**Films that contain hafnium and their surface energy, density of states near the Fermi level and mean nearest-neighbour distance**

The following table gives surface energy, density of states near the Fermi level and mean nearest-neighbour distance for 9 films that contain hafnium. Each value is a calculated one. The method is PBEsol, and the program is VASP.

<table>
<tr><th>crystal</th><th>crystal structure</th><th>film</th><th>surface energy (J/m²)</th><th>DOS within 0.2 eV of the Fermi level (states/eV per atom)</th><th>mean nearest-neighbour distance (Å)</th></tr>
<tr><td>Zr2HfN3(001)</td><td>Immm</td><td>14.4 Å</td><td>2.820</td><td>0.37</td><td>2.21</td></tr>
<tr><td>Zr2Hf3N5(010)</td><td>Immm</td><td>6.8 Å</td><td>1.665</td><td>0.41</td><td>2.19</td></tr>
<tr><td>HfIn(010)</td><td>Pnma</td><td>4.1 Å</td><td>1.389</td><td>0.90</td><td>2.86</td></tr>
<tr><td>ZrHfAl6(100)</td><td>I4mm</td><td>8.0 Å</td><td>1.870</td><td>0.50</td><td>2.81</td></tr>
<tr><td>Zr2HfTiN2(010)</td><td>Amm2</td><td>3.8 Å</td><td>2.370</td><td>0.90</td><td>2.13</td></tr>
<tr><td>HfNb2CN2(010)</td><td>Imm2</td><td>4.4 Å</td><td>1.774</td><td>0.47</td><td>2.16</td></tr>
<tr><td>Hf2TiN3(001)</td><td>Immm</td><td>18.7 Å</td><td>3.162</td><td>0.49</td><td>2.16</td></tr>
<tr><td>Zr2Hf3TiN6(100)</td><td>C2/m</td><td>9.5 Å</td><td>2.906</td><td>0.43</td><td>2.14</td></tr>
<tr><td>HfB2(11-20)</td><td>P6/mmm</td><td>6.3 Å</td><td>3.957</td><td>0.35</td><td>1.99</td></tr>
</table>

The surface energy ranges from 1.389 J/m² for HfIn(010) to 3.957 J/m² for HfB2(11-20). In most cases, a larger mean nearest-neighbour distance comes with a lower surface energy. Zr2HfN3(001) and HfNb2CN2(010) break the pattern. The mean nearest-neighbour distance is 2.21 Å for Zr2HfN3(001) and 2.16 Å for HfNb2CN2(010). The surface energy is 2.820 J/m² for Zr2HfN3(001) and 1.774 J/m² for HfNb2CN2(010), so that of Zr2HfN3(001) is higher. With 2.19 Å and 2.16 Å, Zr2Hf3N5(010) and Hf2TiN3(001) hardly differ in mean nearest-neighbour distance. In surface energy they clearly do, with 1.665 J/m² and 3.162 J/m².